## Density and minimum optical phonon frequency, computed for crystals of space group C2/m that contain oxygen

This table covers 11 crystals of space group C2/m that contain oxygen. Their density and minimum optical phonon frequency were calculated with PET-OMAD-S using UPET.

```
crystal     density (g/cm³)  min. optical phonon at Γ (cm⁻¹)
Ru3WO8                8.045                          -193.54
HfMoN2O2              6.772                          -116.95
K2WO4                 4.252                            20.94
LaAgW2O8              7.339                            21.85
In2CoAg3O6            7.413                            50.94
Ba2Nb2O7              4.298                            58.94
Ba2LaNbO6             6.221                            63.47
Ca2Nb2O7              3.601                            82.39
In2Si2O7              4.983                           105.29
Y2Si2O7               4.032                           111.05
TiO2                  3.748                           115.22
```

A higher minimum optical phonon frequency goes, on the whole, with a lower density. Against the trend, Ba2LaNbO6 combines a higher minimum optical phonon frequency than K2WO4 (63.47 cm⁻¹ versus 20.94 cm⁻¹) with a higher density (6.221 g/cm³ versus 4.252 g/cm³). Of the crystals listed, Ru3WO8 has the highest density, 8.045 g/cm³, and Ca2Nb2O7 the lowest, 3.601 g/cm³. In the phonon table, a negative frequency denotes an imaginary mode. Such a mode shows that the structure is not stable in this form. As with all calculations of this kind, the results do not show whether each crystal can be made, and some exist only on paper.